### Ionisation energy and electron affinity of single layers that contain tellurium

The ionisation energy and electron affinity below are computed values. We got them with HSEsol in VASP, for 13 single layers that contain tellurium. Structures first, then these numbers. The structures were relaxed with PBE.

```
crystal,ionisation energy (eV),electron affinity (eV)
WMoTe4,5.19,3.69
InCuTe2,5.37,3.85
GaInTe2,5.85,3.88
GeSb2Te4,5.33,4.25
SbAsTe2Se,5.33,4.31
Sb2Te2S,5.38,4.34
ScSb3Te6,5.55,4.40
Sc2Te2Se,5.85,4.44
Sc2Te3,5.84,4.55
FePTe3,5.82,4.70
BiSb3Te2Se4,6.04,4.84
BiSb3Te2Se2S2,6.21,4.88
ScIn3Bi2Sb2Te12,5.63,5.06
```

Put the electron affinity next to the ionisation energy. Mostly, when one goes up, so does the other. But look at ScSb3Te6 and GaInTe2. ScSb3Te6 has the larger electron affinity, 4.40 eV against 3.88 eV. Yet its ionisation energy is lower: 5.55 eV against 5.85 eV. Another exception is ScIn3Bi2Sb2Te12 and Sc2Te2Se. Of the two, ScIn3Bi2Sb2Te12 has the larger electron affinity, 5.06 eV to 4.44 eV. Yet the ionisation energy of ScIn3Bi2Sb2Te12 is lower, 5.63 eV to 5.85 eV. There are 3 crystals here that contain bismuth. On average their ionisation energy is 5.96 eV, against 5.55 eV for the remaining ones.